We report the formation energy and volume per atom of 11 crystals that contain tellurium, calculated at the PET-OMAD-S level with UPET 0.3.1. The mean atomic mass is not a calculated result but follows directly from the formula.

\begin{tabular}{lrrr}
\hline
crystal & formation energy (eV/atom) & volume per atom (Å³) & mean atomic mass (u) \\
\hline
Pb2TeSe (R-3m) & -0.45 & 30.9 & 155.2 \\
Tl2Te5 (I4/m) & -0.03 & 33.9 & 149.5 \\
ZnGeTe3 (Pm) & -0.07 & 27.6 & 104.2 \\
GaCuTeS (I2\_12\_12\_1) & -0.37 & 22.3 & 73.2 \\
ReTe2 (Pa-3) & 0.23 & 22.8 & 147.1 \\
Hg3Te2Se (P3m1) & -0.15 & 32.7 & 156.0 \\
Mg5TeSe4 (Imm2) & -1.13 & 27.4 & 56.5 \\
ZnBeTeSe (I-4m2) & -0.50 & 22.2 & 70.2 \\
CdPb2Te3 (P-3m1) & -0.33 & 31.1 & 151.6 \\
Cu2Te (I4\_1/amd) & 0.24 & 19.8 & 84.9 \\
Cd3SnTeSe3 (P3m1) & -0.40 & 31.2 & 102.6 \\
\hline
\end{tabular}

- Among these crystals, Tl2Te5 has the largest volume per atom (33.9 Å³) and Cu2Te the smallest (19.8 Å³).
- As a general tendency, the volume per atom is larger in crystals whose mean atomic mass is higher.
- The trend does not hold for Cu2Te and Mg5TeSe4. Although Cu2Te has the higher mean atomic mass (84.9 u versus 56.5 u), its volume per atom of 19.8 Å³ is smaller than the 27.4 Å³ of Mg5TeSe4.
- The mean atomic mass hardly separates Tl2Te5 (149.5 u) from ReTe2 (147.1 u), whereas the volume per atom does (33.9 Å³ versus 22.8 Å³).